### Survey of point defects in crystals that contain tungsten: maximum shift of a host atom, outward shift of the neighbours and gap between filled and empty levels

Each of the 12 point defects in crystals that contain tungsten in the table has its maximum shift of a host atom, outward shift of the neighbours and gap between filled and empty levels from a calculation with PBE+D3(BJ), run in VASP.

| crystal | crystal structure | defect | max. shift of a host atom (Å) | mean outward shift of neighbours (Å) | gap between filled and empty levels (eV) |
|---|---|---|---|---|---|
| W4TeSe7 | Cm | Se-on-W antisite (site 4 of 4), cell of 24 atoms | 0.6 | 0.19 | 0.00 |
| W4Te3Se5 | P3m1 | Se-on-W antisite (site 4 of 4), cell of 36 atoms | 0.3 | 0.18 | 0.00 |
| W2Mo2Se7S | P3m1 | Se-on-W antisite (next to 6 Se), cell of 36 atoms | 0.2 | 0.13 | 0.00 |
| WMoO4 | P-6m2 | Mo vacancy, cell of 23 atoms | 0.1 | 0.09 | 0.00 |
| CrWSe2S2 | P3m1 | W-on-Cr antisite, cell of 24 atoms | 0.1 | 0.08 | 0.26 |
| WMoTeS3 | P3m1 | S-on-Mo antisite (site 1 of 2), cell of 36 atoms | 0.2 | 0.08 | 0.00 |
| WMo3Se8 | P-6m2 | Se vacancy (site 3 of 4), cell of 35 atoms | 0.1 | −0.02 | 0.28 |
| WTeS | P-6m2 | S-on-Te antisite, −1.2% biaxial strain in the (0001) plane, cell of 24 atoms | 0.0 | −0.04 | 0.00 |
| W3MoS8 | Pmm2 | S vacancy (site 1 of 4), cell of 23 atoms | 0.1 | −0.04 | 0.43 |
| WSeS | Pm | S vacancy (site 4 of 4), cell of 23 atoms | 0.1 | −0.05 | 0.52 |
| WMoSe2S2 | P3m1 | Se vacancy (next to 3 W), cell of 23 atoms | 0.1 | −0.06 | 0.41 |
| WSe2 | P6_3/mmc | W vacancy, −4.5% biaxial strain in the (0001) plane, cell of 23 atoms | 0.1 | −0.10 | 0.00 |

Crystals with a larger outward shift of the neighbours mostly have a larger maximum shift of a host atom as well. Compare the S-on-Te antisite in WTeS with the W vacancy in WSe2: a larger outward shift of the neighbours for the S-on-Te antisite in WTeS (−0.04 Å against −0.10 Å) comes with a smaller maximum shift of a host atom (0.0 Å against 0.1 Å). Averaged over the 4 crystals that contain tellurium, the outward shift of the neighbours is 0.10 Å. For the remaining crystals it is 0.00 Å.